Listed below are 7 crystals of two elements with their Drude plasma energy, product of resistivity and mean free path and density, all calculated with PBE in GPAW 26.7.0.

| crystal | Drude plasma energy (eV) | resistivity × mean free path (×10⁻¹⁶ Ω m²) | density (g/cm³) |
|---|---|---|---|
| CuSn (NiAs type) | 8.1 | 9.11 | 7.820 |
| VW (CsCl type) | 7.6 | 5.80 | 13.292 |
| FePd (P4/mmm) | 6.4 | 8.10 | 9.690 |
| AgRh (P4/mmm) | 6.2 | 6.46 | 10.955 |
| NiCu (P4/mmm) | 5.7 | 6.77 | 8.914 |
| TiZn3 (Cu3Au type) | 4.7 | 9.38 | 6.737 |
| Zr2Zn (I4/mmm) | 4.2 | 10.23 | 6.717 |

In general, a larger product of resistivity and mean free path goes with a lower density in this table. For FePd (product of resistivity and mean free path 8.10 ×10⁻¹⁶ Ω m², density 9.690 g/cm³) and NiCu (product of resistivity and mean free path 6.77 ×10⁻¹⁶ Ω m², density 8.914 g/cm³), the tendency fails: the larger product of resistivity and mean free path belongs to FePd, yet its density is higher. Among all entries, VW shows the highest density (13.292 g/cm³) and Zr2Zn the lowest (6.717 g/cm³).